For 6 crystals of space group Pmmn that contain nitrogen, we calculated the density of states near the Fermi level, lattice parameter b and lattice parameter a with r2SCAN, using the unnamed plane-wave code, and gathered the results in the table.

<table>
<tr><th>crystal</th><th>DOS within 0.2 eV of the Fermi level (states/eV per atom)</th><th>b (Å)</th><th>a (Å)</th></tr>
<tr><td>Hf2CN</td><td>0.2</td><td>4.57</td><td>3.25</td></tr>
<tr><td>Zr2CN</td><td>0.2</td><td>4.64</td><td>3.29</td></tr>
<tr><td>ZrHfN2</td><td>0.2</td><td>5.46</td><td>3.16</td></tr>
<tr><td>Ti2CN</td><td>0.3</td><td>4.27</td><td>3.02</td></tr>
<tr><td>Nb2CN</td><td>0.4</td><td>4.43</td><td>3.15</td></tr>
<tr><td>HfVN2</td><td>0.4</td><td>5.32</td><td>2.98</td></tr>
</table>

There is a clear tendency here for a larger lattice parameter a to come with a lower density of states near the Fermi level. Compare Nb2CN with Ti2CN. Nb2CN has a larger lattice parameter a, 3.15 Å against 3.02 Å, and still its density of states near the Fermi level, at 0.4 states/eV per atom, is higher than that of Ti2CN, at 0.3 states/eV per atom. No crystal in the table exceeds the lattice parameter a of Zr2CN, at 3.29 Å, and none falls below that of HfVN2, at 2.98 Å.